## Density of states near the Fermi level and defect formation energy for a set of point defects in crystals that contain tantalum

Calculated density of states near the Fermi level and defect formation energy are given for 15 point defects in crystals that contain tantalum. The calculations used r2SCAN and were run in VASP 6.6.1.

<table>
<tr><th>crystal</th><th>crystal structure</th><th>defect</th><th>DOS within 0.4 eV of the Fermi level (states/eV per atom)</th><th>defect formation energy (eV)</th></tr>
<tr><td>TaW5Mo2</td><td>Pm</td><td>W vacancy (next to 2 Mo, 2 Ta and 4 W), cell of 31 atoms</td><td>0.500</td><td>4.1</td></tr>
<tr><td>TaAlCu</td><td>Amm2</td><td>Ta vacancy (next to 5 Al, 7 Cu and 4 Ta), cell of 35 atoms</td><td>0.499</td><td>3.1</td></tr>
<tr><td>Ta2SiGe</td><td>Pmm2</td><td>Ta-on-Ge antisite, cell of 32 atoms</td><td>0.402</td><td>0.4</td></tr>
<tr><td>HfTiTa2Si8</td><td>Pm</td><td>Ta-on-Si antisite (site 3 of 8), cell of 24 atoms</td><td>0.401</td><td>1.5</td></tr>
<tr><td>Ta3NbC4</td><td>P-6m2</td><td>Ta-on-Nb antisite, cell of 32 atoms</td><td>0.379</td><td>0.0</td></tr>
<tr><td>TaNbAl12Mo2</td><td>Pmmm</td><td>Al-on-Mo antisite, cell of 32 atoms</td><td>0.362</td><td>2.2</td></tr>
<tr><td>Ta2VC3</td><td>I4/mmm</td><td>Ta vacancy, cell of 29 atoms</td><td>0.358</td><td>4.5</td></tr>
<tr><td>TaC</td><td>P6_3mc</td><td>Ta vacancy (site 1 of 2), cell of 31 atoms</td><td>0.347</td><td>4.1</td></tr>
<tr><td>Ta2Mo2AsP3</td><td>Cm</td><td>Mo vacancy (site 1 of 2), cell of 23 atoms</td><td>0.322</td><td>2.4</td></tr>
<tr><td>TiTaSi4</td><td>F222</td><td>Ta vacancy, cell of 35 atoms</td><td>0.311</td><td>3.7</td></tr>
<tr><td>Hf2Ta3Nb3C8</td><td>Cm</td><td>Hf-on-Nb antisite (site 1 of 3), cell of 32 atoms</td><td>0.282</td><td>-1.0</td></tr>
<tr><td>HfTaNbC3</td><td>I4mm</td><td>C interstitial, cell of 31 atoms</td><td>0.267</td><td>4.5</td></tr>
<tr><td>HfTaC2</td><td>R-3m</td><td>C vacancy, cell of 27 atoms</td><td>0.245</td><td>1.3</td></tr>
<tr><td>ZrHf2Ta3N6</td><td>P3m1</td><td>Hf vacancy (site 2 of 2), cell of 47 atoms</td><td>0.239</td><td>1.2</td></tr>
<tr><td>Ta5NbN6</td><td>Pm</td><td>N vacancy (site 1 of 6), cell of 23 atoms</td><td>0.216</td><td>3.7</td></tr>
</table>

The Al-on-Mo antisite in TaNbAl12Mo2 (density of states near the Fermi level 0.362 states/eV per atom) and the Ta vacancy in Ta2VC3 (density of states near the Fermi level 0.358 states/eV per atom) are nearly matched in density of states near the Fermi level. Their defect formation energies, 2.2 eV and 4.5 eV, are not. No clear relation between the density of states near the Fermi level and the defect formation energy is apparent in this table. Only neutral defects are considered. Atoms are exchanged with the pure elements.